The table lists the volume per atom, density and band gap of 9 crystals of space group Cm that contain sulfur, calculated with r2SCAN in VASP 6.6.1.

```
crystal      volume per atom (Å³)  density (g/cm³)  band gap (eV)
CdHg3Te2SeS                 31.47              7.1            0.0
Hg2TeS                      30.61              7.6            0.0
Mg4TeSe2S                   26.88              3.2            2.6
Mg5PbSe3S3                  26.08              3.5            2.6
Na2ZnSnSe3S                 25.17              4.1            0.8
Ge2TeS                      24.78              5.1            0.4
Zn3Sn2Se4S                  22.37              5.8            0.0
MgZnS2                      21.05              3.0            3.4
KPH2SO3                     14.20              2.2            5.4
```

Averaged over the 3 crystals that contain magnesium, the band gap was 2.9 eV, whereas the average over the rest was 1.1 eV. In most cases, a larger band gap was accompanied by a lower density.